For 10 crystals that contain copper, the table gives the volume per atom and density as calculated with PBE. The calculations were run in GPAW 26.7.0.

```
crystal        structure  volume per atom (Å³)  density (g/cm³)
LaCeCu2Sn2         P-3m1                24.382              7.3
CuAgAs2S2         Pmn2_1                21.999              4.8
LiZr4CuS8          F-43m                20.740              4.0
Cu3TeS3Cl            R3m                20.709              4.5
Al4CuAu             Cccm                16.423              6.2
Cu2Ru       antifluorite                15.822              8.0
Ti2AlCu           P4/mmm                15.312              5.0
Al2CuPt               Cm                14.422              9.0
AlCu2Ag             P3m1                14.249              7.6
Cu2Rh             I4/mmm                12.878              9.9
```

Looking down the columns, the crystals with the larger volume per atom usually have the lower density. Compare LaCeCu2Sn2 and Cu3TeS3Cl: the volume per atom is larger for LaCeCu2Sn2 (24.382 Å³, against 20.709 Å³), but the density is higher (7.3 g/cm³, against 4.5 g/cm³). The mean atomic mass explains why LaCeCu2Sn2 comes out denser than Cu3TeS3Cl despite its larger volume per atom. Its atoms weigh 107 u on average, while those of Cu3TeS3Cl weigh 56 u. The lowest density belongs to LiZr4CuS8, at 4.0 g/cm³. The highest belongs to Cu2Rh, at 9.9 g/cm³.